We used VASP with OFR2 to calculate the band gap and mean nearest-neighbour distance of 13 crystals that contain silver, and the table summarizes what came out. The mean atomic mass listed in the table is taken from the formula rather than from the calculations.

| crystal | structure | band gap (eV) | mean atomic mass (u) | mean nearest-neighbour distance (Å) |
|---|---|---|---|---|
| Ag5Pt3 | R-3m | 0.00 | 140.57 | 2.80 |
| Ag2HgSnTe4 | Fmm2 | 0.00 | 130.68 | 2.76 |
| In3AgAs2Te2 | P-4m2 | 0.00 | 107.17 | 2.68 |
| MnAg2Sn | Heusler | 0.00 | 97.35 | 2.85 |
| CuAg | CsCl type | 0.00 | 85.71 | 2.63 |
| Zr3Al3Ag2Pd | P-62m | 0.00 | 75.20 | 2.67 |
| AlAgSe2 | P6_3/mmc | 1.11 | 73.20 | 2.47 |
| AgGaS2 | P3m1 | 0.95 | 60.43 | 2.43 |
| LiTa2AgO6 | R3 | 2.33 | 57.27 | 1.99 |
| GaAgO2 | P6_3/mmc | 0.75 | 52.40 | 2.02 |
| AlAgS2 | P3m1 | 1.98 | 49.74 | 2.40 |
| AlAgS2 | I-42d | 2.07 | 49.74 | 2.32 |
| AlGaAg2O4 | P-6m2 | 1.05 | 47.06 | 1.99 |

On the whole, crystals with a larger mean nearest-neighbour distance tend to have a smaller band gap, although the trend is not without exceptions. AlAgSe2 and GaAgO2 go against this tendency: with a mean nearest-neighbour distance of 2.47 Å, AlAgSe2 exceeds GaAgO2 (2.02 Å) in this respect, yet its band gap, 1.11 eV, is larger than that of GaAgO2, 0.75 eV. AgGaS2 and AlAgS2 (P3m1) have nearly the same mean nearest-neighbour distance (2.43 Å and 2.40 Å), yet their band gap differs clearly, 0.95 eV against 1.98 eV. Taken as a group, the 3 crystals that contain sulfur average 1.67 eV in band gap, against 0.52 eV for all other entries.